Point defects in crystals that contain nickel: maximum atomic spin moment and density of states near the Fermi level

For 14 point defects in crystals that contain nickel we computed the maximum atomic spin moment and density of states near the Fermi level with PBEsol in VASP, and the results are collected in the table.

```
crystal,crystal structure,defect,max. spin moment of an atom (μB),DOS within 0.4 eV of the Fermi level (states/eV per atom)
Al4CoNiPt2,Amm2,"Co vacancy, +1.5% biaxial strain in the (001) plane, cell of 31 atoms",0.36,0.5
Fe2Ni,Immm,"N interstitial, cell of 28 atoms",2.54,1.1
ZnFe2Ni3,Pmmm,"Zn-on-Ni antisite (next to 8 Fe and 4 Ni), cell of 36 atoms",2.47,0.8
MnNi9Pt2,Cmmm,"Cu-doped, cell of 24 atoms",3.18,1.3
NiAg2O2,R-3m,25% N,0.33,0.3
LaNiO3,R-3c,"Br-doped, cell of 40 atoms",0.00,0.4
FeCo2Ni,P4/mmm,12.5% Cu,2.58,1.0
CdNiO2,R-3m,"Ni vacancy, cell of 27 atoms",1.25,0.4
AlNi,R-3m,6.25% Co,0.06,0.5
FeNi,Fmmm,"Ni vacancy (next to 6 Fe and 6 Ni), cell of 31 atoms",2.66,1.0
Ni7Ag,Fm-3m,14.3% Co,1.70,1.5
AlNi3,Cu3Au type,11.1% Ge,0.21,1.0
MnCoNi3Pt3,P4mm,16.7% Fe,3.38,1.1
Ni,fcc,3.7% Mn,3.00,1.4
```

MnCoNi3Pt3 with 16.7% Fe has the largest maximum atomic spin moment in the table, at 3.38 μB, and Br-doped LaNiO3 has the smallest maximum atomic spin moment, at 0.00 μB. A higher density of states near the Fermi level is usually found in the crystals with a larger maximum atomic spin moment, although not in every case.

Compare the Ni vacancy in FeNi with Ni7Ag with 14.3% Co. Although the Ni vacancy in FeNi has a larger maximum atomic spin moment (2.66 μB versus 1.70 μB), its density of states near the Fermi level is lower (1.0 states/eV per atom versus 1.5 states/eV per atom). The mean maximum atomic spin moment is 0.21 μB among the 3 crystals that contain aluminium and 2.10 μB among the rest.